# Results for point defects in crystals that contain yttrium: substitution energy, maximum atomic spin moment and maximum gap near the Fermi level

The table below lists the substitution energy, maximum atomic spin moment and maximum gap near the Fermi level of 12 point defects in crystals that contain yttrium, calculated with PBE in VASP.

| crystal | crystal structure | defect | substitution energy (eV) | max. spin moment of an atom (μB) | max. gap near the Fermi level (eV) |
|---|---|---|---|---|---|
| YScTa2O8 | P2 | F-doped, cell of 24 atoms | 1.091 | 0.449 | 3.653 |
| YF3 | ReO3 type | Sn-doped, cell of 32 atoms | 7.827 | 0.421 | 3.366 |
| YTaO4 | P2_1 | H-doped, cell of 24 atoms | 5.072 | 0.365 | 3.121 |
| YAuO2 | P6_3/mmc | F-doped, −1.5% biaxial strain in the (0001) plane, cell of 32 atoms | 0.889 | 0.322 | 1.328 |
| YScAl4N6 | Cm | C-doped, cell of 36 atoms | 4.254 | 0.320 | 1.672 |
| LaYGeO5 | Pc | As-doped, cell of 32 atoms | 5.542 | 0.318 | 1.693 |
| YScSi2O7 | C2 | Ga-doped, cell of 33 atoms | 5.524 | 0.310 | 4.607 |
| YAl3N4 | P3m1 | C-doped, cell of 32 atoms | 4.259 | 0.279 | 1.547 |
| Y2CBrN3 | Cmmm | Ge-doped, cell of 28 atoms | 5.195 | 0.196 | 0.672 |
| YAlO3 | R-3c | Cd-doped, cell of 40 atoms | 8.467 | 0.089 | 4.477 |
| Y2Ge2O7 | Fd-3m | Al-doped, cell of 44 atoms | -1.410 | 0.060 | 3.164 |
| Y2O3 | Ia-3 | Mg-doped, cell of 40 atoms | 5.201 | 0.059 | 4.000 |

The maximum gap near the Fermi level did not follow the maximum atomic spin moment in any clear way here. For the 3 crystals that contain scandium, the mean maximum atomic spin moment came to 0.360 μB, compared with 0.234 μB for the others. Of the crystals in the table, F-doped YScTa2O8 had the largest maximum atomic spin moment (0.449 μB) and Mg-doped Y2O3 the smallest maximum atomic spin moment (0.059 μB).